# Crystals that contain oxygen, calculated maximum zone-centre phonon frequency without LO shift and minimum optical phonon frequency

This table covers 17 crystals that contain oxygen. Listed are maximum zone-centre phonon frequency without LO shift and minimum optical phonon frequency, calculated at the PBE+D3(BJ) level with VASP 6.6.1.

| crystal | max. phonon at Γ, no LO shift (cm⁻¹) | min. optical phonon at Γ (cm⁻¹) |
|---|---|---|
| PbO (P4/nmm) | 395.64 | 81.4 |
| PtSO (R3m) | 446.92 | 354.7 |
| GaInO2 (P-6m2) | 461.07 | 47.0 |
| LiLaO2 (P4/mmm) | 465.66 | -239.3 |
| SnPbO2 (P4/nmm) | 482.37 | 38.6 |
| Pb2CO2 (I-4m2) | 535.18 | 26.5 |
| ZnSn2O3 (P4/nmm) | 576.99 | -120.0 |
| ScInO3 (P3m1) | 616.22 | 84.1 |
| Sn2CO2 (I-4m2) | 630.27 | 89.2 |
| Ti2SiO2 (I-4m2) | 659.82 | -75.2 |
| GeSnO4 (Cmmm) | 776.81 | 108.7 |
| AlCuO2 (P4/mmm) | 828.27 | -337.2 |
| ZrRe2O8 (P-3m1) | 963.52 | 43.0 |
| SiCO4 (Cmmm) | 989.21 | -696.6 |
| Au2SO4 (Fddd) | 997.58 | 18.2 |
| CrO3 (Ama2) | 1049.61 | 74.2 |
| V2O5 (P2_1/m) | 1083.79 | 90.4 |

At the top of the maximum zone-centre phonon frequency without LO shift range is V2O5 with 1083.79 cm⁻¹. At the bottom is PbO with 395.64 cm⁻¹. Across these crystals, minimum optical phonon frequency and maximum zone-centre phonon frequency without LO shift vary without a clear connection. With almost equal minimum optical phonon frequency (89.2 cm⁻¹, 90.4 cm⁻¹), Sn2CO2 and V2O5 still differ in maximum zone-centre phonon frequency without LO shift, at 630.27 cm⁻¹ and 1083.79 cm⁻¹.

Where a phonon frequency in the table is negative, the mode is imaginary, and the structure is unstable in this form.